The table below lists the longitudinal speed of sound and transverse speed of sound of 19 crystals of space group C2/m that contain aluminium, all calculated with PET-OMat-S in UPET.

```
crystal,longitudinal speed of sound (km/s),transverse speed of sound (km/s)
Sc3AlIn2N6,7.73,4.553
AlNi2Cu3O6,6.20,3.139
Al3Ni2Cu3,5.39,2.814
Al8Sn3C3,5.02,2.391
Al8Ge3C3,6.13,3.022
Y2Al3InN6,7.64,4.382
Al2NiRh,5.67,2.712
Al2NiAg,4.94,2.357
LaY3Al8,5.94,3.671
Al5Ni2,6.19,3.119
Al2Ga3InN6,7.31,4.091
ScAl2Ga2N5,8.62,5.012
Al8Si3C3,7.34,3.600
Sc3AlInN5,8.43,4.936
Al5Co2Ir3,5.54,2.937
Y2ScAl2InN6,7.00,4.324
TiTaAl6,6.71,4.049
ScAlSb2O6,6.27,3.601
YSc2Al3N6,8.44,5.108
```

The highest longitudinal speed of sound in the table belongs to ScAl2Ga2N5 (8.62 km/s), and the lowest to Al2NiAg (4.94 km/s). On the whole, the longitudinal speed of sound follows the transverse speed of sound: where the transverse speed of sound is higher, the longitudinal speed of sound tends to be higher too. LaY3Al8 and AlNi2Cu3O6 break the pattern: LaY3Al8 has the higher transverse speed of sound of the two (3.671 km/s versus 3.139 km/s), and still its longitudinal speed of sound (5.94 km/s) is lower than that of AlNi2Cu3O6 (6.20 km/s). A clean trend appears in the series Al8Si3C3 7.34 km/s, Al8Ge3C3 6.13 km/s, Al8Sn3C3 5.02 km/s: as one element is exchanged for the next one down its group, the longitudinal speed of sound goes down at each step.